Results for nitrogen-doped crystals that contain carbon: change in volume per atom, maximum atomic spin moment and distance to the site's neighbours

The following table contains 10 nitrogen-doped crystals that contain carbon. For each, the change in volume per atom, maximum atomic spin moment and distance to the site's neighbours were computed with PBEsol in the unnamed plane-wave code.

\begin{tabular}{lrrrrr}
\hline
crystal & crystal structure & defect & change in volume (\%) & max. spin moment of an atom (μB) & mean distance to neighbours (Å) \\
\hline
NbVC2 & P-6m2 & N-doped, cell of 36 atoms & -0.4 & 0.16 & 2.1686 \\
NbMnC & Pnc2 & N-doped, cell of 24 atoms & -0.2 & 1.75 & 2.0765 \\
VTl2CS & P-6m2 & N-doped, cell of 35 atoms & -0.2 & 0.86 & 1.9449 \\
MnCoTeC & Pmn2\_1 & N-doped, cell of 32 atoms & -0.2 & 2.03 & 1.9255 \\
Mn3SnC & Pm-3m & N-doped, cell of 35 atoms & -0.3 & 0.95 & 1.8972 \\
Si2CO6 & C2 & N-doped, cell of 54 atoms & 1.3 & 0.22 & 1.5463 \\
KSrCO3F & P-6m2 & N-doped, cell of 42 atoms & 0.6 & 0.33 & 1.3107 \\
RbCOF3 & P2\_1/c & N-doped, cell of 24 atoms & 1.4 & 0.36 & 1.3079 \\
CaCO3 & R-3c & N-doped, cell of 40 atoms & 0.6 & 0.33 & 1.3069 \\
B4C & R-3m & N-doped, cell of 60 atoms & 0.1 & 0.30 & 1.3026 \\
\hline
\end{tabular}

Crystals with a larger change in volume per atom tend to have a smaller distance to the site's neighbours, although the relation is not strict. Not every pair follows the trend, however. N-doped Si2CO6 has a larger change in volume per atom than N-doped B4C, with 1.3 % compared with 0.1 %, but its distance to the site's neighbours of 1.5463 Å is larger than the 1.3026 Å of N-doped B4C.

The comparison of N-doped NbMnC with N-doped Mn3SnC gives a further counterexample. Here N-doped NbMnC has the larger change in volume per atom (-0.2 % versus -0.3 %), and its distance to the site's neighbours, at 2.0765 Å, is nevertheless larger than the value of 1.8972 Å for N-doped Mn3SnC. Among the crystals in the table, 4 contain oxygen. Their mean change in volume per atom is 1.0 %, while that of the rest is -0.2 %.